Data set of crystals of space group P4/mmm: elastic constant C33, elastic constant C12, transverse speed of sound and shear modulus

This table lists the elastic constant C33, elastic constant C12, transverse speed of sound and shear modulus of 9 crystals of space group P4/mmm. All values were calculated with SevenNet-0 in SevenNet.

| crystal | C33 (GPa) | C12 (GPa) | transverse speed of sound (km/s) | shear modulus (GPa) |
|---|---|---|---|---|
| Ba2LiAlO4 | 102.8 | 60 | 2.625 | 34.2 |
| Ba2ZrTaO6 | 283.5 | 89 | 3.246 | 76.0 |
| Ca2SnPbO6 | 250.6 | 110 | 3.319 | 64.0 |
| Al2CoCu | 139.7 | 114 | 2.454 | 35.0 |
| ZrTiPb2O6 | 281.3 | 127 | 3.078 | 74.6 |
| CrNi2Mo | 346.6 | 178 | 2.916 | 76.4 |
| ZrTiCN | 588.0 | 204 | 4.735 | 133.6 |
| Ni2W3 | 334.5 | 207 | 1.605 | 40.9 |
| HfVB2 | 509.9 | 217 | 3.367 | 96.1 |

As a rule, the elastic constant C33 is higher where the elastic constant C12 is higher. This is a tendency, not a strict law. Al2CoCu and Ba2ZrTaO6 are an example where the tendency fails: the elastic constant C12 of Al2CoCu is higher (114 GPa against 89 GPa), and still its elastic constant C33, 139.7 GPa, is lower than the 283.5 GPa found for Ba2ZrTaO6.

The mean elastic constant C12 is 96 GPa among the 4 crystals that contain oxygen and 184 GPa among the others. With elastic constants C12 of 204 GPa and 207 GPa, ZrTiCN and Ni2W3 are nearly alike in this respect. Their elastic constants C33, however, are 588.0 GPa and 334.5 GPa. HfVB2 has the highest elastic constant C12 in the table, at 217 GPa. The lowest elastic constant C12 belongs to Ba2LiAlO4, at 60 GPa.